Results for gold-doped crystals: substitution energy, distance to the site's neighbours and change in volume per atom

Calculated substitution energy, distance to the site's neighbours and change in volume per atom for 18 gold-doped crystals are tabulated here. Method: PBEsol, program: VASP.

```
crystal   crystal structure                                                              defect  substitution energy (eV)  mean distance to neighbours (Å)  change in volume (%)
CoNi3Si8               Cmmm                                          Au-doped, cell of 24 atoms                       2.6                           2.4914                 4.689
CoNiSi4                R-3m                                          Au-doped, cell of 24 atoms                       2.3                           2.4943                 4.097
Ni                      fcc                                          Au-doped, cell of 27 atoms                       0.6                           2.5234                 2.611
RuB2                   Pmmn                                          Au-doped, cell of 24 atoms                       4.3                           2.2739                 2.292
Ga5Pd                I4/mcm                                          Au-doped, cell of 24 atoms                       1.2                           2.7119                 1.695
PtSb2                  Pa-3                                          Au-doped, cell of 24 atoms                       1.3                           2.7438                 1.219
Pd2Si          antifluorite                                          Au-doped, cell of 24 atoms                       1.1                           2.5039                 1.026
MgCd4O5                C2/m                                          Au-doped, cell of 30 atoms                       3.2                           2.3493                 0.738
Rb2PtCl4             P4/mmm                                          Au-doped, cell of 28 atoms                       0.7                           2.4187                 0.682
Al2Cu                 P-3m1  Au-doped, +2% biaxial strain in the (0001) plane, cell of 27 atoms                      -0.6                           2.7774                 0.682
TiPd2                I4/mmm                                          Au-doped, cell of 27 atoms                       0.0                           2.8933                 0.603
Ba2ZnSb2               Ibam                                          Au-doped, cell of 30 atoms                       0.2                           2.8235                 0.307
CdS               rock salt                                          Au-doped, cell of 32 atoms                       1.6                           2.6434                 0.176
Li2InNi               F-43m                                          Au-doped, cell of 32 atoms                      -0.6                           2.6371                 0.074
Zr2Ag                I4/mmm                                          Au-doped, cell of 27 atoms                      -1.0                           3.0684                -0.069
ScAg              CsCl type                                          Au-doped, cell of 32 atoms                      -1.1                           2.9022                -0.141
CdHgSeS                 R3m                                          Au-doped, cell of 28 atoms                       1.9                           2.5156                -0.942
Zr3Tl                 Pm-3n                                          Au-doped, cell of 32 atoms                      -1.1                           3.0575                -0.984
```

In most cases a larger distance to the site's neighbours comes with a lower substitution energy. Au-doped PtSb2 and Au-doped Ni run against this: Au-doped PtSb2 has the larger distance to the site's neighbours (2.7438 Å against 2.5234 Å), yet its substitution energy is higher, 1.3 eV against 0.6 eV. Defect energies are for neutral defects, with atoms exchanged with the pure elements.